### Project table of crystals of three elements with formation energy, mean nearest-neighbour distance, density and density of states near the Fermi level

The table below lists the formation energy, mean nearest-neighbour distance, density and density of states near the Fermi level of 20 crystals of three elements, all calculated with r2SCAN in VASP 6.6.1.

| crystal | structure | formation energy (eV/atom) | mean nearest-neighbour distance (Å) | density (g/cm³) | DOS within 0.2 eV of the Fermi level (states/eV per atom) |
|---|---|---|---|---|---|
| V6InSn | Pm-3 | 0.007 | 2.536 | 7.4 | 1.662 |
| Al6CoAg | P-6m2 | −0.006 | 2.469 | 4.4 | 0.463 |
| Fe2Co2Pt | R3m | −0.011 | 2.505 | 11.3 | 0.798 |
| Co6NiPt | Pmm2 | −0.035 | 2.461 | 11.1 | 0.797 |
| AgAu2Sn2 | P3m1 | −0.035 | 2.810 | 11.0 | 0.337 |
| TaNbCo6 | P-6m2 | −0.044 | 2.457 | 11.1 | 0.839 |
| W3Si5Ge | Cm | −0.219 | 2.592 | 10.3 | 0.077 |
| Mn4Al5Ni | P4/mmm | −0.395 | 2.589 | 5.2 | 0.466 |
| AlW2N3 | P-6m2 | −0.420 | 2.153 | 12.3 | 0.269 |
| Pt6Si2Pb | P-6 | −0.429 | 2.516 | 16.5 | 0.187 |
| ZrHf5C2 | C2 | −0.528 | 2.270 | 11.5 | 0.635 |
| TaWN2 | P-3m1 | −0.655 | 2.199 | 15.7 | 0.393 |
| Ta2Nb3C5 | C2/m | −0.716 | 2.213 | 10.4 | 0.330 |
| TaInS2 | P6_3/mmc | −1.005 | 2.566 | 7.1 | 0.361 |
| Zr2Hf2O | P4/mmm | −1.178 | 2.434 | 10.0 | 0.650 |
| Zr2WN3 | P-3m1 | −1.270 | 2.234 | 10.0 | 0.446 |
| HfVN2 | R-3m | −1.571 | 2.156 | 10.5 | 0.463 |
| HfWO4 | P4/mmm | −2.666 | 2.140 | 11.5 | 0.689 |
| Sr2WO4 | I4/mmm | −2.705 | 2.137 | 7.1 | 0.310 |
| Hf2NbO6 | P-3m1 | −3.408 | 2.168 | 9.6 | 0.683 |

There is a rough trend in the table: a higher formation energy mostly comes with a larger mean nearest-neighbour distance. An exception to watch for is TaNbCo6. Its formation energy of −0.044 eV/atom is above the −1.005 eV/atom of TaInS2, and still its mean nearest-neighbour distance (2.457 Å) is smaller than that of TaInS2 (2.566 Å).